Calculated formation energy, Young's modulus, maximum zone-centre phonon frequency without LO shift and volume per atom for crystals of space group P4mm

Calculations with SevenNet-l3i5 in SevenNet 0.13.0 gave the formation energy, Young's modulus, maximum zone-centre phonon frequency without LO shift and volume per atom of 15 crystals of space group P4mm shown in the table.

| crystal | formation energy (eV/atom) | Young's modulus (GPa) | max. phonon at Γ, no LO shift (cm⁻¹) | volume per atom (Å³) |
|---|---|---|---|---|
| VFeCu2Sb2 | 0.177 | 71.39 | 244.1 | 16.26 |
| CoNiPtRu3 | 0.130 | 196.56 | 252.8 | 13.37 |
| Co3Ni3Cu2 | 0.029 | 215.14 | 306.1 | 11.07 |
| Fe2Co3Pt3 | −0.140 | 206.64 | 256.4 | 12.76 |
| VWSi3Ge | −0.282 | 232.39 | 477.0 | 13.57 |
| TaWSi3Ge | −0.284 | 224.49 | 428.9 | 14.53 |
| Pd6Si5Ge | −0.435 | 39.02 | 364.2 | 14.98 |
| PdPt2Si3 | −0.549 | 63.28 | 366.5 | 14.79 |
| TiAlCuPt | −0.598 | 66.32 | 276.9 | 14.74 |
| LaYCu2Sb4 | −0.678 | 63.08 | 144.9 | 24.09 |
| Al3NiPtRu | −0.817 | 110.93 | 340.7 | 13.51 |
| Hf5Nb3C8 | −0.836 | 416.81 | 658.5 | 12.14 |
| ZnCuSn2O4 | −1.083 | 61.04 | 473.1 | 16.23 |
| CsNbO3 | −2.386 | 76.97 | 847.7 | 18.95 |
| Sr2ZrHfO6 | −3.279 | 171.68 | 745.1 | 14.55 |

Among the crystals listed, Young's modulus is highest for Hf5Nb3C8 and lowest for Pd6Si5Ge, with 416.81 GPa and 39.02 GPa respectively. The data show a general tendency for volume per atom to fall as Young's modulus rises. VWSi3Ge and Fe2Co3Pt3 do not follow this tendency. The Young's modulus of VWSi3Ge is higher (232.39 GPa vs. 206.64 GPa), yet its volume per atom is larger than that of Fe2Co3Pt3 (13.57 Å³ vs. 12.76 Å³).